Here, 8 rhenium-doped crystals that contain sulfur are listed with their distance to the site's neighbours and substitution energy. Each value was computed with MACE-MPA-0+D3(BJ) in MACE.

| crystal | crystal structure | defect | mean distance to neighbours (Å) | substitution energy (eV) |
|---|---|---|---|---|
| MoS2 | – | Re-doped, sheet, cell of 36 atoms | 2.397 | 1.20 |
| Mo4SeS7 | Pm | Re-doped, cell of 24 atoms | 2.392 | 1.25 |
| WMo3S8 | Pmm2 | Re-doped, cell of 24 atoms | 2.387 | 1.25 |
| Mo2TeS3 | P3m1 | Re-doped, cell of 24 atoms | 2.396 | 1.28 |
| Mo2SeS3 | P-6m2 | Re-doped, cell of 36 atoms | 2.458 | 1.33 |
| Mo4Te3Se2S3 | P3m1 | Re-doped, cell of 36 atoms | 2.615 | 1.38 |
| WMoSe2S2 | P3m1 | Re-doped, cell of 24 atoms | 2.447 | 1.42 |
| ZnS | wurtzite | Re-doped, cell of 48 atoms | 2.268 | 3.71 |

In this table, the substitution energy and the distance to the site's neighbours are not clearly related. The defects are neutral. Their energies are for atoms exchanged with the pure elements.